This table contains band gaps of 11 crystals of space group P6_3mc. The values come from HSE06 calculations run in VASP 6.6.1. Relaxation of the structures had been done separately with r2SCAN. Mean atomic masses are derived from the formulas, not from the calculations.

| crystal | mean atomic mass (u) | band gap (eV) |
|---|---|---|
| MgS | 28.2 | 4.6 |
| ZnS | 48.7 | 3.4 |
| ZnSe | 72.2 | 2.5 |
| Zn3HgS4 | 65.6 | 2.4 |
| LiMgSb | 51.0 | 1.6 |
| Ga4SbP3 | 61.7 | 1.3 |
| Ga4SbAs3 | 78.2 | 0.9 |
| KGeSb | 77.8 | 0.7 |
| AlGaInSb3 | 96.1 | 0.5 |
| Ga4SbN3 | 55.3 | 0.2 |
| Sr2AlInSn2 | 92.4 | 0.0 |

MgS has the largest band gap, at 4.6 eV. Sr2AlInSn2 has the smallest, at 0.0 eV. A larger band gap mostly goes with a lower mean atomic mass in this table.

Compared with Ga4SbN3, ZnSe has a larger band gap (2.5 eV against 0.2 eV) but a higher mean atomic mass (72.2 u against 55.3 u), contrary to the tendency. Separating the 3 crystals that contain sulfur from the others gives mean band gaps of 3.5 eV and 1.0 eV, respectively.